**Table of density, maximum atomic spin moment, formation energy and mean nearest-neighbour distance for crystals of four elements**

This table holds density, maximum atomic spin moment, formation energy and mean nearest-neighbour distance for 9 crystals of four elements, each obtained from PBEsol calculations run in VASP 6.6.1.

```
crystal,density (g/cm³),max. spin moment of an atom (μB),formation energy (eV/atom),mean nearest-neighbour distance (Å)
Mn3GaCo3Ge (P4mm),8.80,2.234,-0.09,2.43
Mn3Al5Cu3Hg (P4mm),7.19,2.678,-0.16,2.58
Fe4Co2SiGe (Pmn2_1),8.43,2.615,-0.31,2.39
TiTaAl3Co3 (P-4m2),7.65,0.128,-0.26,2.61
MnCrCoRh (P4/nmm),9.09,3.241,0.10,2.51
SrTiFe2O6 (R32),5.46,2.589,-2.04,1.92
ScInCo6N2 (P4/mmm),8.28,0.911,-0.28,2.05
Al5Ag2IrRu (Pmm2),6.61,0.616,0.13,2.52
Ca2TiCrO6 (P4/mmm),4.22,1.747,-2.84,2.04
```

The mean nearest-neighbour distance and the formation energy tend to increase together across the table. Compare TiTaAl3Co3 with MnCrCoRh: mean nearest-neighbour distance 2.61 Å and 2.51 Å, formation energy −0.26 eV/atom and 0.10 eV/atom. Here the larger mean nearest-neighbour distance comes with the lower formation energy. TiTaAl3Co3 has the largest mean nearest-neighbour distance in the table, 2.61 Å, and SrTiFe2O6 the smallest, 1.92 Å.